### Crystals of space group C2: minimum direct gap, mean nearest-neighbour distance and density

We calculated the minimum direct gap, mean nearest-neighbour distance and density of 15 crystals of space group C2. The method was PBE, and the program was the unnamed code.

| crystal | minimum direct gap (eV) | mean nearest-neighbour distance (Å) | density (g/cm³) |
|---|---|---|---|
| LaB3O6 | 4.795 | 1.481 | 3.688 |
| TiSi2CO8 | 4.026 | 1.548 | 2.630 |
| Si2SnCO8 | 2.959 | 1.564 | 3.418 |
| SiO2 | 5.649 | 1.627 | 1.903 |
| SiGeO4 | 4.193 | 1.658 | 2.826 |
| Ti3GeO8 | 3.530 | 1.789 | 1.996 |
| Hf2GeO6 | 4.448 | 1.843 | 4.565 |
| Ti3Se2O4 | 1.392 | 1.943 | 2.667 |
| SrAg4SnO4 | 1.730 | 2.138 | 6.373 |
| YSc4AlN6 | 1.062 | 2.209 | 4.520 |
| YSc4GaN6 | 1.343 | 2.227 | 4.939 |
| YSc4InN6 | 1.471 | 2.262 | 5.260 |
| Si4Se7S | 2.510 | 2.273 | 3.579 |
| Ge4Se7S | 1.753 | 2.366 | 4.158 |
| CdHg2Te3 | 0.868 | 2.740 | 7.253 |

In this table, the mean nearest-neighbour distance mostly falls as the minimum direct gap rises. A few crystals may depart from this. Hf2GeO6 and Si2SnCO8 run against this trend. Hf2GeO6 has the larger minimum direct gap (4.448 eV against 2.959 eV). Yet its mean nearest-neighbour distance is larger, at 1.843 Å against 1.564 Å. The tendency also fails for Si4Se7S compared with Ti3Se2O4. The minimum direct gap is 2.510 eV for Si4Se7S and 1.392 eV for Ti3Se2O4, so Si4Se7S has the larger minimum direct gap. The mean nearest-neighbour distance is 2.273 Å for Si4Se7S and 1.943 Å for Ti3Se2O4, so that of Si4Se7S is larger.